**Calculated electron affinity, band gap and ionisation energy of films with (11-20) faces**

The table below lists the electron affinity, band gap and ionisation energy of 8 films with (11-20) faces, all calculated with optB88-vdW in VASP 6.6.1. Before these calculations, all structures were relaxed with PBEsol.

```
crystal            crystal structure             film  electron affinity (eV)  band gap (eV)  ionisation energy (eV)
In3As2P(11-20)                  P3m1            8.5 Å                     4.3           0.91                    5.19
GaInSbAs(11-20)                 P3m1           10.7 Å                     4.3           0.69                    4.99
SiGeSn2(11-20)                   R3m  8.6 Å, H-capped                     3.9           0.88                    4.75
MgPbSeS(11-20)                   R3m            8.0 Å                     3.5           1.77                    5.29
Li4CuAuSb2(11-20)                R3m           11.3 Å                     3.6           0.22                    3.82
Al2CO(11-20)                   P-6m2            5.2 Å                     3.4           1.67                    5.05
ScInN2(11-20)                   P3m1            3.5 Å                     3.3           1.46                    4.75
SrZrBi2(11-20)                  R-3m            4.3 Å                     3.6           0.75                    4.35
```

At one end of the range lies MgPbSeS(11-20), with an ionisation energy of 5.29 eV. At the other lies Li4CuAuSb2(11-20), with 3.82 eV. On the whole, a higher ionisation energy goes with a larger band gap in this table. GaInSbAs(11-20) and SiGeSn2(11-20) run against this tendency: the ionisation energy of GaInSbAs(11-20) is higher (4.99 eV against 4.75 eV), yet its band gap is smaller (0.69 eV against 0.88 eV).